## The mean nearest-neighbour distance and density of crystals with the Heusler structure

For 13 crystals with the Heusler structure, the mean nearest-neighbour distance and density were calculated with PBEsol, using VASP. The table collects the results. No calculation enters the mean atomic mass, which is fixed by the formula of each crystal.

| crystal | mean nearest-neighbour distance (Å) | mean atomic mass (u) | density (g/cm³) |
|---|---|---|---|
| LiY2Pt | 3.0119 | 94.96 | 7.50 |
| MgZn2Hg | 2.8351 | 88.91 | 8.42 |
| AuPd2Ge | 2.7132 | 120.61 | 13.03 |
| ZrTiNi2 | 2.6630 | 64.12 | 7.32 |
| Ni2AuSb | 2.6588 | 109.03 | 12.51 |
| MnAlPt2 | 2.6502 | 118.02 | 13.68 |
| MnAlPd2 | 2.6380 | 73.69 | 8.66 |
| V2RuMo | 2.5991 | 74.73 | 9.18 |
| NbCo2Ag | 2.5776 | 79.66 | 10.03 |
| TaMn2Al | 2.5669 | 79.45 | 10.13 |
| MnAlNi2 | 2.4737 | 49.83 | 7.10 |
| FeCo2Ge | 2.4459 | 61.59 | 9.08 |
| FeCo2Si | 2.4009 | 50.45 | 7.86 |

The largest mean nearest-neighbour distance belongs to LiY2Pt (3.0119 Å), the smallest mean nearest-neighbour distance to FeCo2Si (2.4009 Å). There is a tendency for the mean atomic mass to be higher in crystals whose mean nearest-neighbour distance is larger. ZrTiNi2 and NbCo2Ag go against the tendency. With 2.6630 Å against 2.5776 Å, the mean nearest-neighbour distance of ZrTiNi2 is larger, while its mean atomic mass, 64.12 u, is lower than that of NbCo2Ag, 79.66 u. In the series MnAlNi2 2.4737 Å, MnAlPd2 2.6380 Å, MnAlPt2 2.6502 Å, only one element changes, moving down its group, and each step raises the mean nearest-neighbour distance.